I ran LDA calculations in VASP for 9 point defects in crystals that contain silicon, and the table gives their distance to the site's neighbours and change in volume per atom.

```
crystal	crystal structure	defect	mean distance to neighbours (Å)	change in volume (%)
SiGe7	P3m1	Bi-doped, cell of 32 atoms	2.6994	3.4
WSi2	P6_222	16.7% S	2.6375	1.9
TiSi	Pnma	6.25% Mg	2.6486	1.1
W2MoSi6	C222	Ta-doped, cell of 36 atoms	2.6194	0.6
PtSi	Pnma	25% Zn	2.6574	0.2
Hf3TiSi2C6	P31m	B-doped, cell of 36 atoms	2.0329	0.2
NbNiSi	half-Heusler	12.5% Co	2.3972	-0.3
Si5Sn	C2/m	25% In	2.5307	-0.4
CoNi3Si8	Pmmm	Fe-doped, cell of 24 atoms	2.2820	-0.6
```

Crystals with a larger distance to the site's neighbours mostly have a larger change in volume per atom as well. Against this trend, Si5Sn with 25% In has a change in volume per atom of −0.4 %, which is smaller than the 0.2 % of B-doped Hf3TiSi2C6, although its distance to the site's neighbours of 2.5307 Å is larger than the 2.0329 Å of B-doped Hf3TiSi2C6. Comparing PtSi with 25% Zn with WSi2 with 16.7% S gives another exception, since for PtSi with 25% Zn a larger distance to the site's neighbours (2.6574 Å against 2.6375 Å) comes together with a change in volume per atom that is smaller (0.2 % against 1.9 %). The largest distance to the site's neighbours in the table belongs to Bi-doped SiGe7 (2.6994 Å), the smallest to B-doped Hf3TiSi2C6 (2.0329 Å). The distance to the site's neighbours hardly differs between WSi2 with 16.7% S (2.6375 Å) and PtSi with 25% Zn (2.6574 Å), while the change in volume per atom does: 1.9 % against 0.2 %.